We calculated the gap between filled and empty levels and defect formation energy of 8 point defects in crystals that contain selenium with r2SCAN+rVV10, using the unnamed plane-wave code. The results are collected in the table.

```
crystal	crystal structure	defect	gap between filled and empty levels (eV)	defect formation energy (eV)
WSe2	P6_3/mmc	W vacancy, cell of 23 atoms	0.00	5.04
Ga2In2TeSe3	R3m	Ga interstitial, cell of 33 atoms	0.00	1.48
GeSb2Te2Se2	R3m	Sb interstitial, cell of 29 atoms	0.00	2.18
Ge4SnTe4Se	R3m	Sn interstitial, cell of 31 atoms	0.14	2.12
Ga8Se5S3	P3m1	Ga vacancy (site 1 of 8), cell of 47 atoms	0.00	3.62
Zn2SeS	P3m1	S-on-Se antisite (site 2 of 2), cell of 32 atoms	2.06	-0.42
Ge3SnSe2S2	Pm	Sn-on-Ge antisite (site 4 of 4), cell of 32 atoms	1.05	-0.44
Mo4Te4Se3S	P3m1	Te-on-Se antisite (site 2 of 3), cell of 48 atoms	0.24	0.60
```

Crystals with a larger gap between filled and empty levels mostly have a lower defect formation energy. One exception is the Sn interstitial in Ge4SnTe4Se. Its gap between filled and empty levels is larger than that of the Ga interstitial in Ga2In2TeSe3 (0.14 eV against 0.00 eV), and still its defect formation energy, at 2.12 eV, is higher than that of the Ga interstitial in Ga2In2TeSe3, at 1.48 eV. The 4 crystals that contain sulfur have a mean defect formation energy of 0.84 eV. For the others, the mean is 2.71 eV. The highest defect formation energy in the table belongs to the W vacancy in WSe2, at 5.04 eV. The lowest belongs to the Sn-on-Ge antisite in Ge3SnSe2S2, at -0.44 eV. The defect energies refer to neutral defects, with atoms exchanged with the pure elements.